**Young's modulus and effective hole mass of crystals of space group Pm-3m**

The Young's modulus and effective hole mass of 8 crystals of space group Pm-3m were calculated with LDA in Quantum ESPRESSO 7.5 and are listed below.

```
crystal   Young's modulus (GPa)  hole mass (mₑ)
Li4I3Br                   43.80           0.757
Ca4SeO3                  153.40           0.508
Li4HI3                    43.37           1.125
Sr3SnTe4                  57.30           0.072
Sr4TeS3                   80.08           0.382
Ba3MgO4                  116.97           0.783
BaPb3Se4                  67.99           0.121
Ca4Se3O                  104.58           0.472
```

The Young's modulus is highest for Ca4SeO3 (153.40 GPa) and lowest for Li4HI3 (43.37 GPa). There is no clear relation between the effective hole mass and the Young's modulus of these crystals. Of the crystals, 3 contain oxygen. Their mean Young's modulus is 124.98 GPa, against 58.51 GPa for the others.